Calculated elastic constant C13, transverse speed of sound, elastic constant C44 and elastic constant C11 of crystals that contain lithium

Calculations with MACE-MPA-0, carried out in MACE, provide the elastic constant C13, transverse speed of sound, elastic constant C44 and elastic constant C11 of the 8 crystals that contain lithium listed below.

| crystal | structure | C13 (GPa) | transverse speed of sound (km/s) | C44 (GPa) | C11 (GPa) |
|---|---|---|---|---|---|
| LiInS | P4/mmm | 4 | 1.573 | 1.8 | 43.52 |
| Li5MoAs2N | P4/mmm | 35 | 3.045 | 36.0 | 85.70 |
| SrLi4N2 | I4_1/amd | 23 | 3.219 | 15.2 | 112.12 |
| Li2MnCoP2 | P-4m2 | 46 | 3.349 | 35.1 | 148.91 |
| LiLaSn2O6 | P4/mmm | 96 | 3.499 | 57.3 | 283.24 |
| LiAlSn2O6 | R3 | 75 | 3.685 | 68.2 | 264.98 |
| Li2TaNbO6 | R-3 | 95 | 4.063 | 105.4 | 266.19 |
| Li2TaAsO6 | R3 | 96 | 4.247 | 127.5 | 275.12 |

The data indicate that elastic constant C13 and elastic constant C11 tend to increase together. A higher elastic constant C13 is mostly accompanied by a higher elastic constant C11. This does not hold for Li5MoAs2N and SrLi4N2. The elastic constant C13 is 35 GPa for Li5MoAs2N and 23 GPa for SrLi4N2, whereas the elastic constant C11 is 85.70 GPa for Li5MoAs2N and 112.12 GPa for SrLi4N2, so that the elastic constant C11 of Li5MoAs2N is lower.